**Minimum direct gaps for crystals that contain germanium**

The table lists the minimum direct gaps of 10 crystals that contain germanium, calculated with PBEsol in Elk 10.4.9. Before these calculations, all structures had been relaxed with PBE. Only the mean atomic mass is not a calculated value. It is derived from the formula.

| crystal | minimum direct gap (eV) | mean atomic mass (u) |
|---|---|---|
| HfGeO4 (I-4m2) | 3.0 | 53 |
| GeS2 (I-42d) | 2.5 | 46 |
| Si2Ge (P-3m1) | 1.0 | 43 |
| GeTe (R3m) | 0.7 | 100 |
| Si3Ge (P-3m1) | 0.5 | 39 |
| Si2Ge (I-4m2) | 0.5 | 43 |
| SiGe (Pmma) | 0.5 | 50 |
| SiGe (P3m1) | 0.5 | 50 |
| SiGe (R-3m) | 0.3 | 50 |
| SiGe (wurtzite) | 0.3 | 50 |

Averaged over the 7 crystals that contain silicon, the minimum direct gap is 0.5 eV. For the rest it is 2.1 eV. The mean atomic mass varies without a clear pattern when the crystals are ordered by minimum direct gap.